Below are the transverse speed of sound and density of states near the Fermi level of 13 crystals with the half-Heusler structure. All values were calculated at the PBEsol level with VASP 6.6.1.

| crystal | transverse speed of sound (km/s) | DOS within 0.2 eV of the Fermi level (states/eV per atom) |
|---|---|---|
| CoSiGe | 2.82 | 0.4 |
| MgNiAs | 2.76 | 0.5 |
| LiMgSb | 2.75 | 0.2 |
| NiSiGe | 2.58 | 0.3 |
| ZnAlCo | 2.42 | 0.5 |
| VNiAs | 2.41 | 0.9 |
| MgCuBi | 2.05 | 0.2 |
| MgPdBi | 1.81 | 0.4 |
| CaAuAs | 1.60 | 0.1 |
| InTlPt | 1.35 | 0.5 |
| InAuSn | 1.30 | 0.3 |
| LuCdSn | 1.00 | 0.6 |
| LiGaAu | 0.75 | 0.4 |

Of the crystals listed, CoSiGe has the highest transverse speed of sound, at 2.82 km/s, while LiGaAu has the lowest, at 0.75 km/s. I see no clear relation between the transverse speed of sound and the density of states near the Fermi level in this table. Although the transverse speed of sound is almost identical for ZnAlCo (2.42 km/s) and VNiAs (2.41 km/s), the density of states near the Fermi level differs markedly: 0.5 states/eV per atom against 0.9 states/eV per atom. Of the crystals listed, 3 contain gold. Their mean transverse speed of sound is 1.22 km/s, while the others have a mean of 2.19 km/s.